This table holds calculated values for 6 crystals of space group I4/mmm. It gives their density, elastic constant C33 and elastic constant C44. PET-OMat-S in UPET was used.

| crystal | density (g/cm³) | C33 (GPa) | C44 (GPa) |
|---|---|---|---|
| ThRu2Ge2 | 10.399 | 229 | 67.8 |
| ThRu2Sn2 | 10.205 | 191 | 31.4 |
| CdPb4Se5 | 7.672 | 101 | 12.1 |
| Al4In | 3.946 | 82 | 11.8 |
| AlPb2 | 8.749 | 32 | 2.5 |
| EuMnSb2 | 7.063 | 26 | 25.3 |

- The density ranges from 3.946 g/cm³ for Al4In to 10.399 g/cm³ for ThRu2Ge2.
- Crystals with a higher elastic constant C33 mostly have a higher density.
- Compare CdPb4Se5 and AlPb2. CdPb4Se5 has a higher elastic constant C33, 101 GPa against 32 GPa. Yet its density is lower, 7.672 g/cm³ against 8.749 g/cm³.